# Crystals of space group P4/mmm: volume per atom and maximum atomic spin moment

The table below covers 12 crystals of space group P4/mmm. The volume per atom and maximum atomic spin moment in it were calculated with PBE+U, using VASP 6.6.1.

| crystal | volume per atom (Å³) | max. spin moment of an atom (μB) |
|---|---|---|
| K2CaV4O12 | 17.8 | 0.00 |
| Rb2CaMnF6 | 17.2 | 4.67 |
| CsKMn2F6 | 16.2 | 4.66 |
| RbEu2Ta3O10 | 15.2 | 6.72 |
| KNaCoF4 | 14.9 | 2.75 |
| K3LiFe2F9 | 14.6 | 4.15 |
| Rb3MgCo2F9 | 14.4 | 2.80 |
| K3MgCo2F9 | 13.7 | 2.80 |
| Na3MgCo2F9 | 12.9 | 2.80 |
| Sr2CrIrO6 | 12.4 | 2.79 |
| BaLaMn2O6 | 12.4 | 3.63 |
| BaGd2B18 | 10.3 | 6.89 |

So here the maximum atomic spin moment doesn't follow the volume per atom in any obvious way. Among these crystals, BaGd2B18 has the largest maximum atomic spin moment, 6.89 μB, while K2CaV4O12 has the smallest, 0.00 μB.